## Crystals that contain oxygen: calculated volume per atom, elastic constant C11, longitudinal speed of sound and Debye temperature

The table below lists the volume per atom, elastic constant C11, longitudinal speed of sound and Debye temperature of 9 crystals that contain oxygen. All values were calculated with r2SCAN in the unnamed plane-wave code.

```
crystal,structure,volume per atom (Å³),C11 (GPa),longitudinal speed of sound (km/s),elastic Debye temperature (K)
CdO,P6_3mc,16.3,132.8,4.44,208.0
La4CdS6O,P6_3mc,22.8,116.4,4.65,285.2
YCd4AsO4,P4/mmm,16.8,162.6,4.69,311.6
Rb2KNb3O9,P3m1,13.5,213.2,5.32,347.0
BiVO4,P4/nbm,12.6,181.5,5.32,374.7
AgNbO3,Fd-3m,14.1,197.6,6.04,441.2
GaInO3,R32,11.1,345.8,6.69,511.1
KLaZr2O6,Fm-3m,14.2,348.1,7.45,572.2
MgGeO3,R-3,9.7,382.7,8.18,723.5
```

When we compare volume per atom and elastic constant C11, we find that they tend to move in opposite directions: a larger volume per atom mostly goes with a lower elastic constant C11. Not every crystal fits this picture. For KLaZr2O6 the volume per atom is 14.2 Å³, which is larger than the 12.6 Å³ of BiVO4, but for BiVO4 the elastic constant C11 is 181.5 GPa, and that of KLaZr2O6, 348.1 GPa, is higher. Averaged over the 3 crystals that contain cadmium, the volume per atom comes to 18.6 Å³, compared with 12.5 Å³ for the others.